**Computed density, formation energy and mean nearest-neighbour distance for selected crystals of space group Imm2**

The values in the table were not taken from experiment but calculated with MACE-MPA-0 in MACE 0.3.16: they gave the density, formation energy and mean nearest-neighbour distance of 16 crystals of space group Imm2.

| crystal | density (g/cm³) | formation energy (eV/atom) | mean nearest-neighbour distance (Å) |
|---|---|---|---|
| Na2LiN3O6 | 2.048 | -1.0295 | 1.559 |
| Al4AgAu3O8 | 8.407 | -2.0263 | 1.987 |
| HfNb3O8 | 6.513 | -2.8487 | 2.034 |
| Ti2NbCN2 | 6.288 | -1.3021 | 2.119 |
| TaVWC3 | 12.167 | -0.3332 | 2.127 |
| HfNbSnO6 | 8.148 | -2.5656 | 2.187 |
| WMo3C4 | 10.494 | -0.0942 | 2.189 |
| Al3Ga2AsP4 | 3.273 | -0.5213 | 2.390 |
| CaZn2TeS2 | 3.742 | -0.9425 | 2.504 |
| MgZn2Se3 | 4.364 | -0.8943 | 2.508 |
| Zn2CoTe3 | 5.626 | -0.2407 | 2.592 |
| YHfFe2Co2 | 9.236 | -0.2142 | 2.605 |
| AlIn2Sb2P | 4.876 | -0.1714 | 2.644 |
| Ti3VSi4Ge4 | 5.590 | -0.2922 | 2.653 |
| SrZn2Si2 | 4.624 | -0.2351 | 2.684 |
| Ag3Sn | 9.306 | 0.0084 | 2.967 |

Of all entries, Ag3Sn had the largest mean nearest-neighbour distance (2.967 Å) and Na2LiN3O6 the smallest mean nearest-neighbour distance (1.559 Å). When the crystals were compared by formation energy and by mean nearest-neighbour distance, a higher formation energy was mostly matched by a larger mean nearest-neighbour distance. Comparing WMo3C4 with Ti3VSi4Ge4 gave a counterexample. The formation energy of WMo3C4, -0.0942 eV/atom, was higher than that of Ti3VSi4Ge4, -0.2922 eV/atom, whereas its mean nearest-neighbour distance, 2.189 Å, was smaller than the 2.653 Å found for Ti3VSi4Ge4. The comparison of Na2LiN3O6 and HfNbSnO6 gave a further exception. For Na2LiN3O6 the formation energy came out higher, at -1.0295 eV/atom against -2.5656 eV/atom, and the mean nearest-neighbour distance came out smaller, at 1.559 Å against 2.187 Å.